Using SevenNet with SevenNet-l3i5, I calculated the distance to the site's neighbours and substitution energy of 7 point defects in crystals that contain niobium, and these are the values.

```
crystal	crystal structure	defect	mean distance to neighbours (Å)	substitution energy (eV)
TaNbC2	R-3m	Mn-doped, cell of 28 atoms	2.192	2.382
LiNbO2	P6_3/mmc	Na-doped, cell of 32 atoms	2.240	0.688
Ba2Nb5O9	P4/mmm	F-doped, cell of 32 atoms	2.268	0.690
Hf3Nb2C5	R-3m	B-doped, cell of 30 atoms	2.324	0.525
NbAlRu2	Heusler	Zn-doped, cell of 32 atoms	2.717	1.470
TiNbAl6	Cmmm	V-doped, cell of 32 atoms	2.794	0.652
Ba2TiNbO6	P4/mmm	Y-doped, cell of 30 atoms	2.834	0.257
```

- Of all entries, Y-doped Ba2TiNbO6 shows the largest distance to the site's neighbours, at 2.834 Å, while the smallest distance to the site's neighbours belongs to Mn-doped TaNbC2, at 2.192 Å.
- In general, where the substitution energy is higher, the distance to the site's neighbours tends to be smaller.
- Zn-doped NbAlRu2 and Na-doped LiNbO2 go against this. Zn-doped NbAlRu2 has the higher substitution energy of the two (1.470 eV against 0.688 eV), but its distance to the site's neighbours of 2.717 Å is larger than the 2.240 Å of Na-doped LiNbO2.

Each defect is neutral, and its energy assumes that atoms are exchanged with the pure elements.